## Data brief: net spin moments per atom of crystals that contain magnesium

This brief covers 15 crystals that contain magnesium. Their net spin moments per atom were calculated with r2SCAN, run in VASP. The geometries used were relaxed with PBE+U in advance. Mean atomic masses are taken from the formulae, not from the calculations.

```
crystal      structure  mean atomic mass (u)  net moment per atom (μB)
Mg2MnAlO5         Ima2                 23.39                      0.44
Mg3AlFeO6          R3m                 22.89                      0.00
Li2MgNiF7         Imma                 20.90                      0.00
Na2MgMn3O8        R-3m                 25.94                      0.64
Mg2Zn7NiO10         Cm                 36.25                      0.10
MgTiCrO5           P-1                 25.52                      0.25
MgZnFe4O8          R3m                 31.50                      0.71
Mg3MnGe2O8      P2_1/c                 28.65                      0.36
Sr4Mg3MnF16         Cm                 32.60                      0.21
MgNi2B2O6         Pnnm                 23.57                      0.00
MgV2CoO7            C2                 27.01                      0.00
Mg4Ni6O13         Fmm2                 28.58                      0.00
Ba3MgMnO6         R-3c                 53.38                      0.00
Mg2MnO4           Pbam                 23.93                      0.43
Mg3CrO5         P4/nmm                 22.77                      0.22
```

The mean atomic mass does not follow the net spin moment per atom in any clear way here.